## Calculated longitudinal speed of sound and maximum zone-centre phonon frequency without LO shift for crystals of space group P3_121

The following 9 crystals of space group P3_121 were calculated with PBEsol in VASP. The table gives their longitudinal speed of sound and maximum zone-centre phonon frequency without LO shift.

| crystal | longitudinal speed of sound (km/s) | max. phonon at Γ, no LO shift (cm⁻¹) |
|---|---|---|
| CdTe | 3.3 | 170.17 |
| B2S3 | 5.2 | 964.46 |
| InPO4 | 2.8 | 1105.02 |
| BeF2 | 4.5 | 859.25 |
| HgTe | 2.4 | 164.92 |
| BeCl2 | 4.4 | 601.20 |
| Te | 3.2 | 125.48 |
| BeH2 | 8.8 | 2039.40 |
| SiO2 | 5.7 | 1140.30 |

The maximum zone-centre phonon frequency without LO shift mostly increases along with the longitudinal speed of sound, with some exceptions. The tendency does not hold for BeCl2 and InPO4. Although BeCl2 has a higher longitudinal speed of sound (4.4 km/s against 2.8 km/s), its maximum zone-centre phonon frequency without LO shift is lower (601.20 cm⁻¹ against 1105.02 cm⁻¹). Of the crystals listed, 3 contain tellurium. Their mean maximum zone-centre phonon frequency without LO shift is 153.52 cm⁻¹, while the others average 1118.27 cm⁻¹.